Crystals of space group P4/mmm that contain tin: basal-plane Drude plasma energy and lattice parameter c

The table lists basal-plane Drude plasma energy and lattice parameter c for 8 crystals of space group P4/mmm that contain tin. I calculated all values with r2SCAN in the unnamed code.

```
crystal	basal-plane Drude plasma energy (eV)	c (Å)
InCuSn2	9.431	4.28
InAg2Sn	8.720	4.36
InAuSn2	8.769	4.36
AgAu2Sn	6.991	5.78
CoNiSn2	4.993	6.23
CoAuSn4	4.883	6.62
NiAuSn4	6.657	6.63
AuPdSn4	6.815	6.65
```

InCuSn2 has the highest basal-plane Drude plasma energy in the table, 9.431 eV. CoAuSn4 has the lowest, 4.883 eV. A higher basal-plane Drude plasma energy tends to go with a smaller lattice parameter c, though not in every case. One exception: AuPdSn4 has a higher basal-plane Drude plasma energy than CoNiSn2, 6.815 eV against 4.993 eV, but its lattice parameter c is larger, 6.65 Å against 6.23 Å. I split the table: 3 crystals contain indium, with a mean basal-plane Drude plasma energy of 8.973 eV. The rest have a mean of 6.068 eV.